For 15 crystals that contain zinc, the band gap and formation energy were calculated with PBE, using VASP. The table collects the results. No calculation enters the mean atomic mass, which is fixed by the formula of each crystal.

```
crystal	structure	band gap (eV)	mean atomic mass (u)	formation energy (eV/atom)
Mg9Zn2CdO12	C2/m	2.76	27.25	-2.3231
HfZn2SnO6	Cm	1.71	52.40	-2.0839
Mg2ZnCdSe4	Pm	1.49	67.79	-0.9487
ZnCdSeS	I2_12_12_1	1.01	72.21	-0.6785
Zn6Te3Se2S	P31m	0.39	80.42	-0.5552
Zn2InAgSe4	Cm	0.00	83.67	-0.5325
Zr2ZnInPd	Cmmm	0.00	93.81	-0.4602
Zn4Ni2PdPt	Pmmm	0.00	85.05	-0.3897
Zn4PbSe5	I4/mmm	0.00	86.36	-0.3515
ZnSn3Te4	Pm-3m	0.00	116.49	-0.2235
TiVZn6	P4/mmm	0.00	61.39	-0.1135
Zn4Cu4AsP3	P-43m	0.00	56.96	-0.0620
Y6ZnAg	P-6m2	0.00	88.34	-0.0315
Zn2Fe3RuGe2	I4mm	0.00	68.08	0.0382
Zn2HgAsP	P4mm	0.00	87.45	0.0943
```

Crystals with a larger band gap mostly have a lower formation energy. A mean formation energy of -1.3168 eV/atom holds for the 3 crystals that contain cadmium, against -0.3892 eV/atom for the rest. Band gaps from PBE usually come out smaller than in measurement.